**Computed mean nearest-neighbour distance and density, crystals that contain sulfur**

For 10 crystals that contain sulfur, mean nearest-neighbour distance and density were calculated with PBE+D3(BJ), using VASP. The results are collected below.

| crystal | mean nearest-neighbour distance (Å) | density (g/cm³) |
|---|---|---|
| VReSe2S2 (P3m1) | 2.403 | 7.3 |
| ScGaS3 (P3m1) | 2.350 | 3.3 |
| Hf2TaSe4S2 (Cm) | 2.567 | 7.6 |
| Ti2ReMoS8 (Pmm2) | 2.388 | 5.0 |
| ZrHf3S8 (P-3m1) | 2.538 | 5.7 |
| GaS (R-3m) | 2.343 | 3.9 |
| Ga4Se3S (P3m1) | 2.436 | 4.8 |
| Zr2WMoS8 (P3m1) | 2.484 | 5.1 |
| ZrHf2S6 (R-3) | 2.538 | 5.5 |
| Re4TeSe4S3 (Cm) | 2.453 | 9.2 |

In general, the mean nearest-neighbour distance increases with the density, though not in every case. VReSe2S2 and Zr2WMoS8 go against this. VReSe2S2 has the higher density (7.3 g/cm³ against 5.1 g/cm³), yet its mean nearest-neighbour distance, 2.403 Å, is smaller than that of Zr2WMoS8, 2.484 Å. A further case is Re4TeSe4S3 against ZrHf3S8. Although Re4TeSe4S3 has the higher density (9.2 g/cm³ versus 5.7 g/cm³), its mean nearest-neighbour distance is smaller, at 2.453 Å compared with 2.538 Å for ZrHf3S8.